**Density and lattice parameter b for crystals of space group Pmc2_1 that contain germanium**

The calculations covered 13 crystals of space group Pmc2_1 that contain germanium. They were done in UPET 0.3.1 with PET-MAD-S 1.6. The table records the density and lattice parameter b for each.

| crystal | density (g/cm³) | b (Å) |
|---|---|---|
| Y2MgGeSb | 5.4 | 7.6092 |
| Si3Ge | 3.1 | 6.7007 |
| Pd2SiGe | 8.4 | 6.2500 |
| PdPtSiGe | 10.7 | 6.1703 |
| NiPdGe2 | 8.8 | 6.1135 |
| NiPdSiGe | 7.9 | 6.0674 |
| NiPtGe2 | 11.2 | 6.0517 |
| Pt2SiGe | 12.9 | 6.0210 |
| Th2SiGe | 9.7 | 5.8948 |
| CoNiGe2 | 8.4 | 5.8904 |
| CoNiSiGe | 7.3 | 5.8298 |
| Ni2SiGe | 7.2 | 5.7641 |
| ScVSiGe | 5.1 | 5.0478 |

The largest lattice parameter b belonged to Y2MgGeSb. It came to 7.6092 Å. The smallest belonged to ScVSiGe, at 5.0478 Å. We looked for a link between density and lattice parameter b. The table showed none that was clear. In Ni2SiGe 5.7641 Å, Pd2SiGe 6.2500 Å, Pt2SiGe 6.0210 Å, one element moved down its group. The lattice parameter b followed no single direction. Whether each crystal can be made was not settled by these calculations. Some are paper crystals only.